**Crystals that contain phosphorus: Fermi velocity, volume per atom and density**

The following table covers 10 crystals that contain phosphorus and gives their Fermi velocity, volume per atom and density as calculated with PBEsol in ABINIT.

```
crystal  structure  mean Fermi velocity (×10⁵ m/s)  volume per atom (Å³)  density (g/cm³)
TaNbP2       P-6m2                            3.51                 15.53            8.977
AlP      rock salt                            6.64                 15.99            3.010
BAsPN         P3m1                            3.91                 13.74            3.949
BP       NiAs type                           10.49                 10.14            3.422
ScGaP2        R-3m                            5.12                 17.51            4.187
GaSbP2         R3m                            4.71                 25.28            4.162
InP      rock salt                            7.46                 20.36            5.945
Al2SbP      P4/mmm                            6.15                 19.70            4.356
BSbP2         P3m1                           11.82                 17.25            4.683
GaP      NiAs type                            7.55                 16.68            5.011
```

BSbP2 has the highest Fermi velocity in the table, at 11.82 ×10⁵ m/s, and TaNbP2 the lowest, at 3.51 ×10⁵ m/s. The table shows no clear relation between the Fermi velocity and the density.